**Crystals that contain titanium: mean nearest-neighbour distance, formation energy and density of states near the Fermi level**

The following table contains calculated values of mean nearest-neighbour distance, formation energy and density of states near the Fermi level for 6 crystals that contain titanium. The calculations were carried out in VASP 6.6.1 with PBEsol.

```
crystal     structure  mean nearest-neighbour distance (Å)  formation energy (eV/atom)  DOS within 0.2 eV of the Fermi level (states/eV per atom)
Ti2SiCN2         P3m1                               2.0200                       -1.14                                                       0.20
HfTi5C2N2          C2                               2.0952                       -1.18                                                       0.75
TiNb2CN2       I4/mmm                               2.1223                       -1.22                                                       0.38
TiNi2IrSi4         Pm                               2.3797                       -0.54                                                       0.30
TiAl2Ni        Pmn2_1                               2.5890                       -0.44                                                       0.72
TiTaW5Mo          R3m                               2.7083                       -0.07                                                       0.55
```

The lowest formation energy in this set, -1.22 eV/atom, belongs to TiNb2CN2, and the highest formation energy, -0.07 eV/atom, belongs to TiTaW5Mo. A higher formation energy mostly goes with a larger mean nearest-neighbour distance in this table, but not in every case. The trend does not hold everywhere. Compared with TiNb2CN2, Ti2SiCN2 has a higher formation energy (-1.14 eV/atom against -1.22 eV/atom), but its mean nearest-neighbour distance is smaller (2.0200 Å against 2.1223 Å).